Below, 10 crystals of space group F-43m are listed together with their band gap, mean nearest-neighbour distance and density. All values were computed in ABINIT with PBEsol.

```
crystal     band gap (eV)  mean nearest-neighbour distance (Å)  density (g/cm³)
ZrSiO4                5.0                                1.678              2.2
HfSiO4                5.0                                1.673              3.3
TiSiO4                4.2                                1.651              1.9
BaSrZnWO6             3.0                                2.117              7.4
BaNaZrTaO6            2.7                                2.173              6.5
Li5BiO                0.2                                2.134              3.6
SrZrPt4               0.0                                2.838             14.6
RbKCrF6               0.0                                2.084              3.3
AlAgPtRu              0.0                                2.667             12.3
BaSrZrNbO6            0.0                                2.197              6.1
```

- A larger mean nearest-neighbour distance is, for most entries, accompanied by a higher density.
- The trend does not hold for BaSrZrNbO6 and BaSrZnWO6. Although the mean nearest-neighbour distance of BaSrZrNbO6, 2.197 Å, is larger than that of BaSrZnWO6, 2.117 Å, the density of BaSrZrNbO6 (6.1 g/cm³) is lower than that of BaSrZnWO6 (7.4 g/cm³).
- Separating the 7 crystals that contain oxygen from the others gives mean densities of 4.4 g/cm³ and 10.1 g/cm³, respectively.